### Crystals of 5 elements compared by formation energy, minimum optical phonon frequency and volume per atom

Tabulated are calculated formation energy, minimum optical phonon frequency and volume per atom (r2SCAN+D3(BJ), the unnamed code) for 8 crystals of 5 elements.

\begin{tabular}{lrrr}
\hline
crystal & formation energy (eV/atom) & min. optical phonon at Γ (cm⁻¹) & volume per atom (Å³) \\
\hline
Au2C2SN2O (Pm) & 0.1001 & 41 & 17.580 \\
H2C6S2I2O (P-1) & 0.0214 & 35 & 16.854 \\
Na2C2SN2O (Pm) & -0.7336 & 52 & 16.482 \\
Ag2C2SN2O (Pm) & -0.0130 & 25 & 16.451 \\
As2H2C9S2Cl2 (P-1) & 0.1423 & 30 & 15.930 \\
ZnGaIn3CdO8 (R3m) & -1.7785 & 84 & 12.592 \\
Sc3ZnGaCdO8 (R3m) & -2.8516 & 115 & 11.948 \\
H5C9SClO (P-1) & -0.1616 & 57 & 10.976 \\
\hline
\end{tabular}

Crystals with a higher minimum optical phonon frequency mostly have a lower formation energy. One departure: Au2C2SN2O exceeds Ag2C2SN2O in minimum optical phonon frequency (41 cm⁻¹ against 25 cm⁻¹), while its formation energy of 0.1001 eV/atom is higher than the −0.0130 eV/atom of Ag2C2SN2O. Extremes of minimum optical phonon frequency: Sc3ZnGaCdO8 at 115 cm⁻¹ and Ag2C2SN2O at 25 cm⁻¹.